Computed minimum direct gaps for a set of crystals of four elements

What follows is a table of minimum direct gaps for 12 crystals of four elements, computed with VASP at the HSE06 level. The crystal structures used here had already been relaxed with rev-vdW-DF2 before these calculations were run. The mean atomic mass listed here follows from the formula and is therefore independent of the calculations.

```
crystal      structure  mean atomic mass (u)  minimum direct gap (eV)
AlGaB2N4          Pmm2                    22                    4.049
MgGeSn2O6           R3                    43                    3.217
FeTe2C2N2         C2/m                    52                    2.548
VSn2SbO6          Amm2                    51                    1.914
CaInH2N          P-6m2                    34                    1.541
Sc2Ge2Se2S3       P3m1                    54                    1.316
Mo4Te2Se3S3       P3m1                    81                    1.139
ScGeBiTe4          R3m                   120                    1.116
TiSn2Se3S3        P3m1                    69                    1.064
SnPbTeS           Amm2                   121                    1.052
Ti2Sn3Se5S5       P3m1                    67                    0.738
SnPb2Te2Se        P3m1                   145                    0.695
```

Of all entries, AlGaB2N4 has the largest minimum direct gap, at 4.049 eV, while SnPb2Te2Se has the smallest minimum direct gap, at 0.695 eV. A larger minimum direct gap mostly goes together with a lower mean atomic mass in this set, with some exceptions. An example that runs the other way is ScGeBiTe4, whose minimum direct gap of 1.116 eV is larger than the 0.738 eV of Ti2Sn3Se5S5, while its mean atomic mass, 120 u, is higher than the 67 u found for Ti2Sn3Se5S5. Taken together, the 3 crystals in the table that contain nitrogen reach a mean minimum direct gap of 2.713 eV, while the others average 1.361 eV. With minimum direct gaps of 1.064 eV and 1.052 eV, TiSn2Se3S3 and SnPbTeS are almost alike in this respect, yet their mean atomic masses differ clearly, at 69 u and 121 u.

These results do not establish that all of the crystals can be made. Some of them exist only on paper.